### Point defects in crystals that contain magnesium, with computed maximum shift of a host atom, defect formation energy and outward shift of the neighbours

Listed below are the maximum shift of a host atom, defect formation energy and outward shift of the neighbours of 9 point defects in crystals that contain magnesium. None of the values is taken from experiment: each was calculated with PET-OMat-S, with UPET 0.3.1 used for the runs.

| crystal | crystal structure | defect | max. shift of a host atom (Å) | defect formation energy (eV) | mean outward shift of neighbours (Å) |
|---|---|---|---|---|---|
| MgZn5O6 | Cm | Mg-on-Zn antisite (site 5 of 5), cell of 24 atoms | 0.029 | −2.403 | −0.016 |
| MgAl3 | Cmmm | Al-on-Mg antisite, cell of 32 atoms | 0.037 | −0.115 | −0.032 |
| MgZnSe2 | R3m | Mg-on-Zn antisite, cell of 28 atoms | 0.085 | −1.115 | 0.084 |
| MgNi3C | Pm-3m | Ni-on-Mg antisite, cell of 35 atoms | 0.085 | 1.751 | −0.078 |
| CaMgO4 | P2_1/c | Ca-on-Mg antisite, cell of 24 atoms | 0.169 | −0.471 | 0.153 |
| Mg4SiSnO8 | F-43m | Mg vacancy, cell of 27 atoms | 0.205 | 8.295 | 0.126 |
| Mg4Si3SnN8 | C2 | Mg-on-Si antisite (site 2 of 2), cell of 32 atoms | 0.314 | 4.911 | 0.278 |
| MgZnSn2O6 | R3 | Sn vacancy (site 2 of 2), cell of 39 atoms | 0.332 | 9.561 | 0.255 |
| Mg3Sb2 | P-3m1 | Sb vacancy, −1.5% biaxial strain in the (0001) plane, cell of 44 atoms | 0.558 | 0.772 | −0.015 |

If the crystals are compared pairwise, the one with the higher defect formation energy mostly also has the larger maximum shift of a host atom. The trend does not hold for the Mg vacancy in Mg4SiSnO8 and the Sb vacancy in Mg3Sb2: although the Mg vacancy in Mg4SiSnO8 has the higher defect formation energy of the two (8.295 eV against 0.772 eV), its maximum shift of a host atom of 0.205 Å is smaller than the 0.558 Å of the Sb vacancy in Mg3Sb2. The maximum shift of a host atom ranges from 0.029 Å for the Mg-on-Zn antisite in MgZn5O6 to 0.558 Å for the Sb vacancy in Mg3Sb2. The defect energies are for neutral defects, with atoms exchanged with the pure elements.